Crystals of space group Cmmm that contain palladium and their density of states near the Fermi level and net spin moment per atom

Each row is one of 9 crystals of space group Cmmm that contain palladium, and the columns give its density of states near the Fermi level and net spin moment per atom as calculated with PBEsol using Quantum ESPRESSO 7.5.

\begin{tabular}{lrr}
\hline
crystal & DOS within 0.2 eV of the Fermi level (states/eV per atom) & net moment per atom (μB) \\
\hline
Ni2PdPt & 1.556 & 0.531 \\
Ni3Pd & 1.629 & 0.588 \\
MnNi2Pd2Pt3 & 1.362 & 0.668 \\
FePd3 & 0.968 & 1.030 \\
CoPd & 0.964 & 1.103 \\
Fe2Ni2PdPt3 & 0.841 & 1.183 \\
Fe2PdPt & 0.645 & 1.635 \\
MnFePdPt & 0.950 & 1.808 \\
Mn3AuPd2 & 0.600 & 2.111 \\
\hline
\end{tabular}

Start with the extremes: the density of states near the Fermi level is highest for Ni3Pd, at 1.629 states/eV per atom, and lowest for Mn3AuPd2, at 0.600 states/eV per atom. In most cases a crystal with a higher density of states near the Fermi level than another has a smaller net spin moment per atom.

One pair that goes against it is Ni3Pd (density of states near the Fermi level 1.629 states/eV per atom, net spin moment per atom 0.588 μB) and Ni2PdPt (density of states near the Fermi level 1.556 states/eV per atom, net spin moment per atom 0.531 μB). Ni3Pd has the higher density of states near the Fermi level, yet its net spin moment per atom is larger. The 4 crystals that contain nickel have a mean density of states near the Fermi level of 1.347 states/eV per atom, the others one of 0.825 states/eV per atom. For CoPd the density of states near the Fermi level is 0.964 states/eV per atom and the net spin moment per atom 1.103 μB. For MnFePdPt these are 0.950 states/eV per atom and 1.808 μB: nearly the same density of states near the Fermi level, clearly different net spin moment per atom.